**Calculated maximum shift of a host atom and outward shift of the neighbours of tellurium vacancies**

I used SevenNet 0.13.0 with SevenNet-0 to calculate the maximum shift of a host atom and outward shift of the neighbours of 8 tellurium vacancies, and the table lists the results.

| crystal | crystal structure | defect | max. shift of a host atom (Å) | mean outward shift of neighbours (Å) |
|---|---|---|---|---|
| HgZnTe2 | P3m1 | Te vacancy (site 3 of 6), cell of 35 atoms | 0.871 | -0.4 |
| Bi2Te3 | – | Te vacancy (3-fold site), sheet, cell of 34 atoms | 0.281 | 0.3 |
| InBi2SbTe6 | – | Te vacancy (next to 3 Bi, 1 In and 2 Sb), sheet, cell of 19 atoms | 0.194 | 0.0 |
| Sb2Te3 | – | Te vacancy (6-fold site), sheet, cell of 34 atoms | 0.168 | 0.1 |
| Ga2Te5 | I4/m | Te vacancy (3-fold site), cell of 27 atoms | 0.133 | 0.0 |
| SnTe | rock salt | Te vacancy, cell of 31 atoms | 0.102 | 0.1 |
| MoTe2 | – | Te vacancy, sheet, cell of 35 atoms | 0.100 | 0.1 |
| Te | Pm-3m | Te vacancy, cell of 31 atoms | 0.054 | 0.0 |

The Te vacancy in HgZnTe2 has the largest maximum shift of a host atom in the table, at 0.871 Å, while the Te vacancy in Te has the smallest, at 0.054 Å. I find no clear connection between the maximum shift of a host atom and the outward shift of the neighbours of these crystals.